# Crystals of three elements: formation energy and volume per atom

Calculations with r2SCAN in GPAW gave the formation energy and volume per atom of the 12 crystals of three elements in this table. The mean atomic mass follows directly from the formula and is not a calculated value.

| crystal | formation energy (eV/atom) | mean atomic mass (u) | volume per atom (Å³) |
|---|---|---|---|
| B3PN2 (Imm2) | -0.56 | 15 | 7.72 |
| ZrTiO4 (P2_1) | -3.49 | 34 | 10.69 |
| MgSi2B2 (Pnnm) | 0.15 | 20 | 13.81 |
| Li8SeS3 (Pm-3m) | -1.48 | 19 | 16.17 |
| Nb3Al2Mo3 (Pmm2) | -0.25 | 78 | 16.22 |
| Cu3Ag3Sn2 (Pmm2) | 0.10 | 94 | 16.63 |
| Cs2CoF6 (Fm-3m) | -2.50 | 49 | 19.59 |
| VCu3Se4 (P-43m) | -0.58 | 70 | 21.93 |
| Cd2SeS (P3m1) | -0.78 | 84 | 26.99 |
| In3As2P (C222_1) | -0.39 | 88 | 27.41 |
| Ge2SnTe3 (P4/mmm) | -0.06 | 108 | 28.47 |
| Hg5Te4Se (Imm2) | -0.23 | 159 | 34.28 |

As a tendency, the volume per atom is larger where the mean atomic mass is higher. ZrTiO4 and Li8SeS3 go against it. Although the mean atomic mass of ZrTiO4 (34 u) is higher than that of Li8SeS3 (19 u), its volume per atom (10.69 Å³) is smaller than the 16.17 Å³ of Li8SeS3. Hg5Te4Se has the largest volume per atom in the table, 34.28 Å³. B3PN2 has the smallest volume per atom, 7.72 Å³.